Below are calculated values for 15 crystals that contain germanium. The table gives the maximum atomic spin moment and volume per atom, computed with PBE+U in VASP. The mean atomic mass column is not computed. It is fixed by the chemical formula.

```
crystal               max. spin moment of an atom (μB)  mean atomic mass (u)  volume per atom (Å³)
Li2VGeO4 (Pmn2_1)                                  2.7                  25.2                  11.3
MgVGeO5 (P-1)                                      1.0                  28.5                  10.9
CaCrGeO5 (C2/c)                                    2.2                  30.6                  12.2
Ca3MnGe2O8 (C2/c)                                  4.6                  32.0                  13.5
MnCr3GeO7 (P6_3)                                   4.5                  33.0                  11.2
Mn3CoGeO7 (P6_3)                                   4.5                  34.0                  11.5
BaMn2Ge2O8 (P-1)                                   3.8                  40.0                  15.9
La3Fe5GeO14 (P3)                                   4.2                  43.2                  13.5
Cs2Co2Ge2O7 (P-31m)                                2.8                  49.3                  14.1
FeGe2Pb2O7 (P-42_1m)                               3.7                  60.6                  16.3
Tl2CoGe2O6 (C222_1)                                2.7                  64.4                  17.0
EuSi2Ge4 (Cmcm)                                    6.8                  71.2                  21.6
EuFe4Co2Ge6 (Cmcm)                                 6.7                  71.5                  14.1
EuRh3Ge2 (Imma)                                    6.7                 101.0                  17.8
Eu3SiGe (Cmmm)                                     6.8                 111.3                  30.2
```

The mean maximum atomic spin moment is 3.3 μB for the 11 crystals that contain oxygen, and 6.8 μB for the others. As a tendency, the maximum atomic spin moment is larger in crystals whose mean atomic mass is higher. Tl2CoGe2O6 and Ca3MnGe2O8 go against this. Tl2CoGe2O6 has a higher mean atomic mass (64.4 u against 32.0 u), yet its maximum atomic spin moment is smaller (2.7 μB against 4.6 μB).